### Density of states near the Fermi level, change in volume per atom and distance to the site's neighbours across a set of point defects in crystals that contain carbon

Using GPAW 26.7.0 with PBE, the density of states near the Fermi level, change in volume per atom and distance to the site's neighbours were calculated for 7 point defects in crystals that contain carbon, and the results are collected in the table below.

```json
[
  {"crystal": "TiTaSi2C4", "crystal structure": "P3m1", "defect": "25% P", "DOS within 0.4 eV of the Fermi level (states/eV per atom)": 0.4, "change in volume (%)": -0.823, "mean distance to neighbours (Å)": 1.900},
  {"crystal": "TiNbAlC", "crystal structure": "P-6m2", "defect": "25% N", "DOS within 0.4 eV of the Fermi level (states/eV per atom)": 0.4, "change in volume (%)": -0.864, "mean distance to neighbours (Å)": 2.137},
  {"crystal": "TiNb2C3", "crystal structure": "P-3m1", "defect": "16.7% N", "DOS within 0.4 eV of the Fermi level (states/eV per atom)": 0.4, "change in volume (%)": -0.716, "mean distance to neighbours (Å)": 2.237},
  {"crystal": "HfTaNbC3", "crystal structure": "I4mm", "defect": "16.7% B", "DOS within 0.4 eV of the Fermi level (states/eV per atom)": 0.3, "change in volume (%)": 1.475, "mean distance to neighbours (Å)": 2.288},
  {"crystal": "NbSiC2", "crystal structure": "P6_3mc", "defect": "Bi-doped, cell of 32 atoms", "DOS within 0.4 eV of the Fermi level (states/eV per atom)": 0.4, "change in volume (%)": 4.039, "mean distance to neighbours (Å)": 2.315},
  {"crystal": "Nb2GaC", "crystal structure": "P6_3/mmc", "defect": "12.5% Al", "DOS within 0.4 eV of the Fermi level (states/eV per atom)": 0.4, "change in volume (%)": 0.067, "mean distance to neighbours (Å)": 2.995},
  {"crystal": "Ti2GaC", "crystal structure": "P6_3/mmc", "defect": "25% Pb", "DOS within 0.4 eV of the Fermi level (states/eV per atom)": 0.4, "change in volume (%)": 3.453, "mean distance to neighbours (Å)": 3.078}
]
```

Ti2GaC with 25% Pb has the largest distance to the site's neighbours in the table (3.078 Å), while the smallest distance to the site's neighbours belongs to TiTaSi2C4 with 25% P (1.900 Å). When the crystals are compared, those with a larger change in volume per atom usually also show a larger distance to the site's neighbours, though there may be exceptions. An exception is TiTaSi2C4 with 25% P: its change in volume per atom is larger than that of TiNbAlC with 25% N (-0.823 % against -0.864 %), yet its distance to the site's neighbours is smaller (1.900 Å against 2.137 Å).